### Volume per atom, elastic constant C11 and Young's modulus in crystals of four elements

Here we collect the volume per atom, elastic constant C11 and Young's modulus of 20 crystals of four elements. The values come from calculations with GFN1-xTB, run in tblite.

```
crystal	volume per atom (Å³)	C11 (GPa)	Young's modulus (GPa)
GaIn2AsP2 (P3m1)	25.1	98.7	60.5
Al2In3As3P2 (R3m)	24.5	92.5	52.1
AlGaIn2P4 (P3m1)	24.0	110.0	78.5
Ga4InAs4P (I-4)	23.9	95.1	75.5
AlGa4As4P (R3m)	23.2	106.5	79.1
GaInAsP3 (P3m1)	22.7	104.9	42.3
AlGa2AsP2 (I-4m2)	22.5	119.5	89.7
Al2InAsP4 (P3m1)	22.4	98.7	51.7
Al4SbAsP2 (R3m)	22.2	108.3	46.6
AlGa4As4N (R3m)	21.3	106.3	73.0
Si3Ge3SnC (R3m)	20.3	132.0	73.0
Al6As3P2N (P31m)	19.6	117.6	82.1
TaSi3Ge3C (P3m1)	19.2	143.4	95.0
NbSi3Ge3C (R3m)	18.8	45.1	40.9
Ga2In3AsN6 (P3m1)	15.1	107.2	44.7
MgGa4CdO8 (R3m)	11.4	161.4	89.2
B4As2PN (R3m)	11.1	296.9	256.4
HfSi4PbN8 (R3m)	10.5	294.6	228.4
YAl2Ga5O12 (R3)	10.5	196.0	76.0
ZrSi4GeN8 (R3m)	9.7	397.5	335.4
```

The volume per atom and the elastic constant C11 tend to move in opposite directions. A larger volume per atom usually goes with a lower elastic constant C11. AlGaIn2P4 and NbSi3Ge3C break the pattern. The volume per atom is 24.0 Å³ for AlGaIn2P4 and 18.8 Å³ for NbSi3Ge3C. The elastic constant C11 is 110.0 GPa for AlGaIn2P4 and 45.1 GPa for NbSi3Ge3C, so that of AlGaIn2P4 is higher. Crystals that contain phosphorus number 11. On average their volume per atom is 21.9 Å³, against 15.2 Å³ for the others.